Minimum direct gaps were calculated for 6 crystals of space group P3m1 with HSE06+D3(BJ) in VASP and are collected below. Before the runs, all structures had been relaxed with r2SCAN. Mean atomic mass: taken from the formula, not computed.

```
crystal     mean atomic mass (u)  minimum direct gap (eV)
Mg4TeSeS2                   46.0                    2.298
Al2InAs2P                   58.3                    2.261
SiGe11                      68.9                    0.880
Al2InSb2As                  81.2                    0.339
MgHgSe2                     95.7                    1.152
HgCdSe2                    117.7                    0.584
```

Where the minimum direct gap is larger, the mean atomic mass is mostly lower. MgHgSe2 vs SiGe11: the minimum direct gap of MgHgSe2 is larger (1.152 eV vs 0.880 eV), its mean atomic mass higher (95.7 u vs 68.9 u). Contrary to the trend. Caveat: some of these crystals exist only on paper, and calculations of this kind do not show which of them can be made.